### Calculated mean nearest-neighbour distance and surface energy for films with (111) faces

SIESTA was used with AM05 for all entries. The table holds mean nearest-neighbour distance and surface energy. It covers 6 films with (111) faces.

| crystal | crystal structure | film | mean nearest-neighbour distance (Å) | surface energy (J/m²) |
|---|---|---|---|---|
| Cu3Pt(111) | Cu3Au type | 4.2 Å | 2.530 | 2.1 |
| NiCu3(111) | Cu3Au type | 4.1 Å | 2.416 | 2.2 |
| Fe(111) | bcc | 10.5 Å | 2.349 | 3.5 |
| VZn3(111) | Cu3Au type | 6.5 Å | 2.590 | 2.4 |
| Cu2O(111) | Pn-3m | 9.8 Å | 1.836 | 0.9 |
| Ni(111) | fcc | 6.0 Å | 2.419 | 2.7 |

The top value of the mean nearest-neighbour distance belongs to VZn3(111): 2.590 Å. The bottom value belongs to Cu2O(111): 1.836 Å. There is no clear trend between the mean nearest-neighbour distance and the surface energy. High and low values are mixed.